## Crystals that contain selenium: bulk modulus, formation energy, elastic constant C44 and density

Here are 13 crystals that contain selenium, and for each one we've got the bulk modulus, formation energy, elastic constant C44 and density, computed with PET-OMAD-S using UPET.

```
crystal	bulk modulus (GPa)	formation energy (eV/atom)	C44 (GPa)	density (g/cm³)
Ti2WMoSe2S2 (P3m1)	165.8	-0.761	157.1	8.263
Zn4Te3Se (P-43m)	51.5	-0.456	32.3	5.653
Mg2Zn2CdSe5 (I-4m2)	53.3	-0.856	24.2	4.568
Li2NbSbSe6 (R-3)	40.6	-0.514	22.9	5.398
Zn3Cd3Se5S (P3m1)	57.1	-0.614	16.9	5.394
MgZnSe2 (P3m1)	53.2	-0.924	14.3	4.240
Ba3GeSe4 (P4/mmm)	41.6	-1.470	12.7	5.122
GeSnTeSe (P4/mmm)	55.0	-0.185	12.0	6.243
Cd2Hg2Te3Se (R3m)	41.9	-0.271	10.9	6.852
Hg6Te3Se2S (P3m1)	44.9	-0.141	10.5	7.906
Hg5Te4Se (I4/mmm)	52.8	-0.068	9.0	10.053
Mg5Te3Se2 (R3m)	37.7	-0.961	8.9	3.626
Tl3BiSe3 (R3m)	22.8	-0.308	8.6	8.576
```

Hg5Te4Se has the highest formation energy here, -0.068 eV/atom. At the other end is Ba3GeSe4, with -1.470 eV/atom. Roughly speaking, crystals with a higher formation energy tend to have a higher density too. Zn4Te3Se and Ti2WMoSe2S2 don't follow the trend. The formation energy of Zn4Te3Se is -0.456 eV/atom, that of Ti2WMoSe2S2 -0.761 eV/atom, yet Zn4Te3Se has the lower density: 5.653 g/cm³ against 8.263 g/cm³. If you split off the 3 crystals that contain mercury, their average formation energy is -0.160 eV/atom, compared with -0.705 eV/atom for the others.